## Density of states near the Fermi level and defect formation energy for boron interstitials in crystals that contain silicon

The table lists the density of states near the Fermi level and defect formation energy of 8 boron interstitials in crystals that contain silicon, calculated with PBEsol in VASP.

\begin{tabular}{lrrrr}
\hline
crystal & crystal structure & defect & DOS within 0.4 eV of the Fermi level (states/eV per atom) & defect formation energy (eV) \\
\hline
PtSi & Pnma & B interstitial, cell of 33 atoms & 0.276 & 4.01 \\
TaSiAs & P4/nmm & B interstitial, +1\% biaxial strain in the (001) plane, cell of 25 atoms & 0.247 & 2.59 \\
TiSi2 & Cmcm & B interstitial, cell of 31 atoms & 0.320 & 2.42 \\
Pt2MoSi3 & Pmc2\_1 & B interstitial, cell of 25 atoms & 0.307 & 1.93 \\
HfSi & Pnma & B interstitial, cell of 33 atoms & 0.315 & 1.72 \\
CoSi2 & fluorite & B interstitial, cell of 49 atoms & 0.279 & 1.28 \\
HfTiSi3Ge & C2 & B interstitial, cell of 37 atoms & 0.296 & 0.63 \\
ZrTiSi4 & F222 & B interstitial, cell of 37 atoms & 0.289 & -0.07 \\
\hline
\end{tabular}

For the B interstitial in PtSi the defect formation energy is 4.01 eV, the highest defect formation energy listed. For the B interstitial in ZrTiSi4 it is -0.07 eV, the lowest defect formation energy listed. No trend links the density of states near the Fermi level to the defect formation energy among the listed crystals. The 3 crystals that contain titanium have a mean defect formation energy of 0.99 eV, the others one of 2.31 eV. Conventions: neutral defects, energies relative to the pure elements for exchanged atoms.